## Minimum direct gaps for a set of crystals that contain tin

Below are the minimum direct gaps of 9 crystals that contain tin. They come from LDA calculations in FLEUR. The structures come from an earlier relaxation with PBEsol. The column for mean atomic mass is derived from the formula rather than calculated.

```json
[
  {"crystal": "Sr2TiSnO6", "structure": "I4/m", "minimum direct gap (eV)": 3.0, "mean atomic mass (u)": 44},
  {"crystal": "ZrGe2SnO6", "structure": "R3m", "minimum direct gap (eV)": 2.6, "mean atomic mass (u)": 45},
  {"crystal": "TiSn3O8", "structure": "Cmmm", "minimum direct gap (eV)": 1.9, "mean atomic mass (u)": 44},
  {"crystal": "Ce2SnO6", "structure": "P-3m1", "minimum direct gap (eV)": 1.7, "mean atomic mass (u)": 55},
  {"crystal": "MgZnSnO4", "structure": "Imma", "minimum direct gap (eV)": 1.5, "mean atomic mass (u)": 39},
  {"crystal": "SiSn3O8", "structure": "R-3", "minimum direct gap (eV)": 1.3, "mean atomic mass (u)": 43},
  {"crystal": "Cd2GeSnO6", "structure": "R3", "minimum direct gap (eV)": 0.8, "mean atomic mass (u)": 51},
  {"crystal": "GeSn3O8", "structure": "C2/m", "minimum direct gap (eV)": 0.8, "mean atomic mass (u)": 46},
  {"crystal": "BaAl2SnO6", "structure": "R32", "minimum direct gap (eV)": 0.3, "mean atomic mass (u)": 41}
]
```

The largest minimum direct gap in the table belongs to Sr2TiSnO6 (3.0 eV). The smallest minimum direct gap belongs to BaAl2SnO6 (0.3 eV). In this table, mean atomic mass and minimum direct gap show no clear relation.